Maximum gap near the Fermi level and change in volume per atom for silicon-doped crystals

This page collects calculated maximum gap near the Fermi level and change in volume per atom for 8 silicon-doped crystals. The calculations used PBEsol as implemented in Quantum ESPRESSO 7.5.

| crystal | crystal structure | defect | max. gap near the Fermi level (eV) | change in volume (%) |
|---|---|---|---|---|
| BN | wurtzite | Si-doped, −0.75% biaxial strain in the (0001) plane, cell of 36 atoms | 2.6 | 2.6 |
| AlNiF5 | Immm | Si-doped, cell of 28 atoms | 1.8 | 0.9 |
| Al3InO6 | R3 | Si-doped, cell of 40 atoms | 3.4 | 0.1 |
| AlCuO2 | R-3m | Si-doped, cell of 28 atoms | 1.5 | -0.1 |
| YAl2InN4 | P3m1 | Si-doped, +3% biaxial strain in the (0001) plane, cell of 32 atoms | 1.1 | -0.8 |
| HfCdAs2O8 | I-4m2 | Si-doped, cell of 36 atoms | 2.9 | -1.2 |
| ZrHf2TiO8 | I-4 | Si-doped, cell of 48 atoms | 3.3 | -1.3 |
| Sc2GaN3 | P-3m1 | Si-doped, cell of 24 atoms | 0.5 | -2.1 |

At the two ends of the change in volume per atom range are Si-doped BN, with 2.6 %, and Si-doped Sc2GaN3, with -2.1 %. In this set, the maximum gap near the Fermi level does not follow the change in volume per atom in any clear way.